### Computed elastic constant C12, volume per atom, elastic constant C11 and Young's modulus for crystals of space group R3m

Listed below are the elastic constant C12, volume per atom, elastic constant C11 and Young's modulus of 16 crystals of space group R3m. All values are calculated, with PBE+D3(BJ) as the method and VASP 6.6.1 as the program.

```
crystal    C12 (GPa)  volume per atom (Å³)  C11 (GPa)  Young's modulus (GPa)
Sb2Te2Se        22.9                29.544       85.4                  65.43
BiSbTe3         18.7                32.533       78.4                  61.58
BiSbS3          27.5                24.517       97.9                  61.20
InTe            16.4                35.174       51.6                  34.16
InSe            20.5                29.316       64.1                  37.74
ScSbSe3         26.5                24.698       90.9                  62.84
Bi2TeSeS        22.8                28.959       87.4                  60.27
Sc2TeSe2        22.2                24.664       95.2                  61.04
BiAsTe2S        22.1                27.355       94.8                  65.78
NbSeS           53.6                19.679      170.0                  82.30
BiPTe2S         30.3                26.032       89.4                  62.64
Mo2TeSe2S       41.8                20.080      184.0                  98.06
Cd2PI           35.2                31.124       67.0                  19.08
InBPN           65.6                13.792      244.6                 190.96
InS             24.9                26.179       76.0                  43.31
MoSe2           43.0                19.696      186.4                  98.54
```

At the upper end of the range, InBPN reaches an elastic constant C12 of 65.6 GPa. At the lower end stands InTe, with 16.4 GPa. In general, the higher the elastic constant C12, the smaller the volume per atom, with some exceptions. Cd2PI and Sc2TeSe2 form an exception: the higher elastic constant C12 belongs to Cd2PI (35.2 GPa, compared with 22.2 GPa), whereas its volume per atom (31.124 Å³) is larger than that of Sc2TeSe2 (24.664 Å³). For the 3 entries that contain phosphorus, the mean elastic constant C12 amounts to 43.7 GPa, as against 27.9 GPa for the remainder. The series InS 24.9 GPa, InSe 20.5 GPa, InTe 16.4 GPa differs only in one element, taken from successive rows of the same group. Its elastic constant C12 falls throughout.

Calculations of this type do not indicate whether each of these crystals can be synthesised. Some are known only on paper.